For 16 crystals of two elements we calculated the Poisson's ratio and effective hole mass with rev-vdW-DF2 in VASP 6.6.1, and the table collects the results.

| crystal | structure | Poisson's ratio | hole mass (mₑ) |
|---|---|---|---|
| SnSe2 | CdI2 type | 0.2634 | 0.587 |
| Ge2O3 | Cmcm | 0.1819 | 1.701 |
| Bi2O3 | Fd-3m | 0.2954 | 3.121 |
| PtS2 | P6_3mc | 0.2564 | 1.436 |
| SnO | Pmn2_1 | 0.2221 | 0.884 |
| MoS2 | P6_3/mmc | 0.2156 | 0.776 |
| MgS | rock salt | 0.2101 | 0.500 |
| GaS | R-3m | 0.2291 | 0.374 |
| HO | P4_12_12 | 0.2055 | 5.463 |
| MgO | rock salt | 0.1821 | 0.867 |
| BP | P6_3/mmc | 0.2271 | 0.330 |
| ZrS2 | P6_3mc | 0.2530 | 0.766 |
| MgCl2 | CdI2 type | 0.2593 | 1.186 |
| RuS2 | Pa-3 | 0.2186 | 0.957 |
| HSe | P4_12_12 | 0.2714 | 1.451 |
| SnSe | Pnma | 0.2434 | 0.249 |

The Poisson's ratio spans from 0.1819 for Ge2O3 up to 0.2954 for Bi2O3. The Poisson's ratio and the effective hole mass seem unrelated for these crystals, at least in any way the table makes clear.